In this section we turn to 14 films that contain cadmium, whose ionisation energy and band gap were calculated with PBE using GPAW and are set out in the table below.

```
crystal	crystal structure	film	ionisation energy (eV)	band gap (eV)
CdMoSnO6(11-20)	P312	5.3 Å	7.5	2.457
MgCdSeS(11-20)	P3m1	8.4 Å	6.1	2.126
Zn2CdHgS4(11-20)	P3m1	4.0 Å	6.0	2.176
Zn2CdS3(100)	I-4m2	7.9 Å	6.0	1.959
Mg3Cd3Te2SeS3(10-10)	P31m	6.5 Å	5.9	2.116
CdHg2S3(11-20)	P3m1	6.3 Å	5.7	1.141
ZnCdTeSe(11-20)	R3m	6.6 Å	5.5	1.510
SrCdGeTe4(100)	–	13 Å, Te at the surface	5.4	0.631
HgCdTe2(11-20)	R3m	9.4 Å	5.1	0.946
Be2Cd2TeS3(11-20)	P3m1	9.8 Å	5.1	1.386
Cd2TeSe(10-10)	–	8 Å, Te at the surface	5.1	0.991
CdSnTe3(11-20)	R3m	6.5 Å	5.1	0.266
CdGe2Te3(11-20)	–	13 Å, Cd at the surface	4.7	0.465
ZrCdSeC(11-20)	P3m1	6.0 Å	3.5	1.008
```

Of the crystals listed, CdMoSnO6(11-20) has the largest band gap, 2.457 eV, and CdSnTe3(11-20) the smallest, at 0.266 eV. Comparing the band gap with the ionisation energy, one finds that the two mostly rise together, a larger band gap going with a higher ionisation energy in most of the table. Compare ZrCdSeC(11-20) and CdSnTe3(11-20). Although the band gap of ZrCdSeC(11-20) is larger (1.008 eV against 0.266 eV), its ionisation energy (3.5 eV) is lower than the 5.1 eV of CdSnTe3(11-20). A mean band gap of 1.817 eV is found for the 6 crystals that contain sulfur, and of 1.034 eV for the rest.